**Table of band gaps for crystals of space group P3m1 that contain sulfur**

We calculate the band gaps of 13 crystals of space group P3m1 that contain sulfur. We use PBE and run the calculations in FLEUR MaX-R8.1. The table below shows the results. Before these calculations we relax all structures with PBEsol. No calculation gives the mean atomic mass. We take it from the formula. With PBE, band gaps usually come out smaller than measured values.

```
crystal    mean atomic mass (u)  band gap (eV)
Cd2HgSeS2                 94.75            0.2
Zn4TeSeS2                 66.53            0.3
Zn3Te2S                   80.57            0.5
BaSnS3                    70.44            0.0
Cd2SeS                    83.96            0.8
Cd4TeS3                   84.18            0.0
Zn3CdSeS3                 60.46            1.5
Hg4TeSeS2                134.13            0.0
In2CS                     68.43            0.0
CaZn2SeS2                 52.32            1.7
HgPb2SeS2                126.35            0.2
MgCdS2                    50.21            2.0
Zn3CdS4                   54.60            1.7
```

As a rule, a larger band gap comes with a lower mean atomic mass. The rule is a tendency, not a law. An exception is Cd2HgSeS2 against BaSnS3. Its band gap is larger (0.2 eV against 0.0 eV), yet its mean atomic mass is higher (94.75 u against 70.44 u).